We calculated Fermi velocity and density of states near the Fermi level for 8 crystals of space group P3m1. The runs used LDA in GPAW 26.7.0. Results are in the table. The crystal structures were relaxed beforehand with PBE+D3(BJ). Mean atomic mass comes from the chemical formula, not from the calculations.

```
crystal,mean Fermi velocity (×10⁵ m/s),DOS within 0.2 eV of the Fermi level (states/eV per atom),mean atomic mass (u)
NbPBr,3.0,0.9,67.9
NbSeS,4.7,0.6,68.0
NbAsBr,3.6,0.7,82.6
TiTeSe,3.8,0.4,84.8
NbSbBr,3.7,0.7,98.2
RhAsI,5.1,0.5,101.6
PtPI,5.6,0.4,117.7
NbBiBr,3.8,0.7,127.3
```

Sorting by density of states near the Fermi level roughly reverses the order by Fermi velocity. A higher density of states near the Fermi level mostly means a lower Fermi velocity. NbSeS and TiTeSe do not fit. With 0.6 states/eV per atom against 0.4 states/eV per atom, NbSeS has the higher density of states near the Fermi level. Its Fermi velocity, 4.7 ×10⁵ m/s, is nonetheless higher than that of TiTeSe, 3.8 ×10⁵ m/s. For crystals that contain bromine (4 of them), the average Fermi velocity is 3.5 ×10⁵ m/s. For the others it is 4.8 ×10⁵ m/s.